Below are density of states near the Fermi level and maximum atomic spin moment of 15 point defects in crystals that contain iron. All values were calculated with PBEsol in VASP 6.6.1.

| crystal | crystal structure | defect | DOS within 0.4 eV of the Fermi level (states/eV per atom) | max. spin moment of an atom (μB) |
|---|---|---|---|---|
| LaFe2BiO6 | R3 | 12.5% Ti | 0.4 | 3.55 |
| AlFe3H | Pm-3m | H vacancy, cell of 39 atoms | 0.7 | 2.17 |
| MnFe2Ni9 | P4/mmm | 5.56% Co | 0.9 | 3.15 |
| Fe2Co3Cu3 | P4mm | 8.33% Zn | 0.9 | 2.61 |
| GaFeCo2 | Heusler | Cd-doped, cell of 32 atoms | 0.5 | 2.74 |
| FeNi3 | Cu3Au type | Ir-doped, cell of 32 atoms | 0.9 | 2.83 |
| VAlFeCo | F-43m | Co vacancy, cell of 31 atoms | 0.8 | 0.54 |
| Fe7Co4Ni3 | P4/mmm | 14.3% Cu | 0.9 | 2.75 |
| Cr2FeS4 | spinel | Co-doped, cell of 28 atoms | 0.6 | 2.76 |
| LiFeAs | P4/nmm | 12.5% Ga | 0.6 | 0.53 |
| YHfFe4 | F-43m | Fe vacancy, cell of 23 atoms | 1.0 | 1.76 |
| Fe2Co3Ag3 | P4mm | 25% Ni | 0.9 | 2.87 |
| FeNi6Sb | P4/mmm | Fe vacancy, cell of 31 atoms | 0.9 | 2.88 |
| FeNiPdPt | Pmmm | 25% Co | 0.9 | 3.06 |
| FeNiPt2 | P4/mmm | Ni vacancy, cell of 31 atoms | 1.0 | 3.14 |

In this set, maximum atomic spin moment does not follow density of states near the Fermi level in any clear way. Mean maximum atomic spin moment: 2.97 μB for the 6 crystals that contain nickel, 2.17 μB for the others.